The table below lists the elastic constant C13 and transverse speed of sound of 14 crystals of space group R3m, all calculated with PET-MAD-S 1.6 in UPET.

```
crystal       C13 (GPa)  transverse speed of sound (km/s)
HgSnBi2           23.90                               1.0
MgPbAsP           25.36                               2.0
Zn5Te4S           28.55                               2.2
Ge4Sn2Pb3C        34.02                               1.8
CdPbTeSe          34.46                               1.5
InSiP             35.69                               3.0
MgZn3HgS5         43.47                               2.3
CuAg3Ge4P4S4      46.20                               2.5
Al3GaInN5         81.63                               4.6
CoPtSeO          111.44                               2.5
Zr3HfCN3         126.34                               4.1
TiWBC            155.70                               4.0
TaMoC2           183.31                               2.1
NbMoCN           206.63                               3.3
```

Of all the crystals here, HgSnBi2 has the lowest transverse speed of sound, 1.0 km/s, and Al3GaInN5 the highest, 4.6 km/s. As a rule, though with exceptions, the transverse speed of sound is higher where the elastic constant C13 is higher. Compare TaMoC2 and InSiP: TaMoC2 has an elastic constant C13 of 183.31 GPa and InSiP one of 35.69 GPa, so TaMoC2 has the higher elastic constant C13. Its transverse speed of sound is lower, though: 2.1 km/s for TaMoC2, 3.0 km/s for InSiP. The same thing happens with NbMoCN and Al3GaInN5. With 206.63 GPa, NbMoCN has the higher elastic constant C13 (against 81.63 GPa for Al3GaInN5), but its transverse speed of sound is lower: 3.3 km/s against 4.6 km/s. The 3 crystals that contain nitrogen have a mean transverse speed of sound of 4.0 km/s, the others one of 2.3 km/s.